Work function and density of states near the Fermi level of films that contain niobium

For each of 6 films that contain niobium, the table gives work function and density of states near the Fermi level. These are r2SCAN results obtained with VASP 6.6.1. Structures: relaxed with LDA prior to these calculations.

```
crystal        crystal structure    film  work function (eV)  DOS within 0.2 eV of the Fermi level (states/eV per atom)
NbAlN2(11-20)              P-3m1   7.2 Å               3.529                                                       0.29
Nb2W3Mo2(100)               C2/m  14.8 Å               3.838                                                       0.63
HfNbN2(11-20)              P-3m1   4.5 Å               4.019                                                       0.60
TaNbN2(11-20)              P-6m2   5.8 Å               4.324                                                       0.58
NbAlRu2(110)             Heusler   6.4 Å               4.547                                                       0.68
NbW(010)                    Cmmm  11.2 Å               4.680                                                       0.78
```

Density of states near the Fermi level: maximum 0.78 states/eV per atom (NbW(010)), minimum 0.29 states/eV per atom (NbAlN2(11-20)). Density of states near the Fermi level and work function tend to rise together: where density of states near the Fermi level is higher, work function is mostly larger. Nb2W3Mo2(100) and TaNbN2(11-20) depart from this. The density of states near the Fermi level of Nb2W3Mo2(100) is higher (0.63 states/eV per atom against 0.58 states/eV per atom), but its work function is smaller (3.838 eV against 4.324 eV). The 3 crystals that contain nitrogen have a mean density of states near the Fermi level of 0.49 states/eV per atom, the others one of 0.70 states/eV per atom.